Computed Drude plasma energy and mean nearest-neighbour distance for a set of crystals that contain cobalt

Calculated values (PBE, VASP 6.6.1) of the Drude plasma energy and mean nearest-neighbour distance for 12 crystals that contain cobalt follow.

| crystal | structure | Drude plasma energy (eV) | mean nearest-neighbour distance (Å) |
|---|---|---|---|
| Co3B | P-3m1 | 5.6 | 2.128 |
| CoNiSiGe | P4mm | 4.8 | 2.439 |
| FeCo | CsCl type | 6.4 | 2.462 |
| Co3Cu | P-6m2 | 5.7 | 2.464 |
| FeCo2Ge | Heusler | 5.7 | 2.484 |
| CoCu | I4_1/amd | 6.1 | 2.514 |
| Co2NiRh | Pmm2 | 5.1 | 2.518 |
| AlCoNiRu | F-43m | 3.2 | 2.520 |
| Co3Ir | Imm2 | 4.9 | 2.532 |
| Co2NiPt | P4/mmm | 6.5 | 2.565 |
| CoTc3 | Imm2 | 5.9 | 2.612 |
| Co2AgSn | Heusler | 5.2 | 2.672 |

No clear link between mean nearest-neighbour distance and Drude plasma energy appears here. The largest mean nearest-neighbour distance in the table belongs to Co2AgSn (2.672 Å), the smallest to Co3B (2.128 Å). Nearly equal mean nearest-neighbour distance does not mean nearly equal Drude plasma energy. For CoCu and AlCoNiRu the mean nearest-neighbour distance is 2.514 Å and 2.520 Å, the Drude plasma energy 6.1 eV and 3.2 eV.